### Calculated effective electron mass and band gap for crystals that contain oxygen

This table collects 7 crystals that contain oxygen. Their effective electron mass and band gap were calculated with GPAW at the LDA level. The structures used here were relaxed beforehand with r2SCAN. The mean atomic mass is not a calculated result. It follows directly from the formula.

| crystal | structure | electron mass (mₑ) | band gap (eV) | mean atomic mass (u) |
|---|---|---|---|---|
| Hf2TiSnPb4O12 | I4mm | 0.31 | 2.314 | 77.22 |
| TaTl3O4 | I-43m | 0.46 | 2.405 | 107.26 |
| MgPb2TeO6 | Fm-3m | 0.46 | 2.469 | 66.23 |
| Na6SbAsO8 | P23 | 0.43 | 2.562 | 28.91 |
| Lu3GaO6 | R3 | 0.36 | 3.690 | 69.06 |
| LuAl3O6 | R3 | 0.40 | 5.021 | 35.19 |
| SiO2 | P6_422 | 0.53 | 5.471 | 20.03 |

The mean atomic mass mostly runs against the band gap: when the band gap is larger, the mean atomic mass is usually lower. One exception is TaTl3O4. Its band gap is larger than that of Hf2TiSnPb4O12 (2.405 eV against 2.314 eV), yet its mean atomic mass is higher (107.26 u against 77.22 u). The largest band gap in this set belongs to SiO2 (5.471 eV). The smallest belongs to Hf2TiSnPb4O12 (2.314 eV).